Crystals that contain arsenic, calculated elastic constant C12, volume per atom, elastic constant C11 and maximum zone-centre phonon frequency without LO shift

UPET calculations with PET-OMat-S give the elastic constant C12, volume per atom, elastic constant C11 and maximum zone-centre phonon frequency without LO shift listed here for 15 crystals that contain arsenic.

```
crystal	structure	C12 (GPa)	volume per atom (Å³)	C11 (GPa)	max. phonon at Γ, no LO shift (cm⁻¹)
Al4Ga3As2N5	R3m	58.20	14.1	189.87	790.40
YAl2Ga4AsN8	I-4m2	230.45	12.7	92.00	688.26
Al5GaAs3N3	P3m1	53.18	16.3	137.80	646.95
Al4BSb2As3	R3m	38.11	24.3	94.86	593.38
AlBSbAs	R3m	40.03	21.2	146.80	583.31
AlIn6As2N5	R3m	64.13	18.4	118.73	530.10
ZnSiAsP	R3m	66.21	21.0	99.00	418.37
Mn3Co3AsP2	P-62m	105.00	11.9	267.28	400.52
Al3As8P3	P-6	31.78	26.2	18.02	389.56
Ba2Cu3As2O2	I4/mmm	40.10	18.7	126.50	384.06
AlGaSbAs	P3m1	36.59	26.8	101.50	312.37
ZnGeAs2	I-42d	40.35	23.6	90.89	258.24
NaAsTeSe	P3m1	37.67	34.7	27.14	240.06
Cu2PbAsP	P4mm	33.46	21.2	70.03	237.34
Zn4As2S	P4/mmm	23.01	19.9	107.31	231.42
```

The elastic constant C12 and the maximum zone-centre phonon frequency without LO shift tend to rise together: a higher elastic constant C12 mostly comes with a higher maximum zone-centre phonon frequency without LO shift. An exception: Mn3Co3AsP2 has a higher elastic constant C12 than Al5GaAs3N3 (105.00 GPa against 53.18 GPa), while its maximum zone-centre phonon frequency without LO shift is lower (400.52 cm⁻¹ against 646.95 cm⁻¹). The tendency also fails for ZnSiAsP and Al4BSb2As3. With 66.21 GPa against 38.11 GPa, ZnSiAsP has the higher elastic constant C12, while its maximum zone-centre phonon frequency without LO shift is lower: 418.37 cm⁻¹ against 593.38 cm⁻¹. The highest maximum zone-centre phonon frequency without LO shift belongs to Al4Ga3As2N5 (790.40 cm⁻¹), the lowest to Zn4As2S (231.42 cm⁻¹). Split by whether they contain nitrogen, the crystals give mean maximum zone-centre phonon frequency without LO shift values of 663.93 cm⁻¹ (4 crystals) and 368.06 cm⁻¹ (the rest). Al4BSb2As3 and NaAsTeSe have nearly the same elastic constant C12, 38.11 GPa and 37.67 GPa, but their maximum zone-centre phonon frequency without LO shift differs clearly: 593.38 cm⁻¹ against 240.06 cm⁻¹.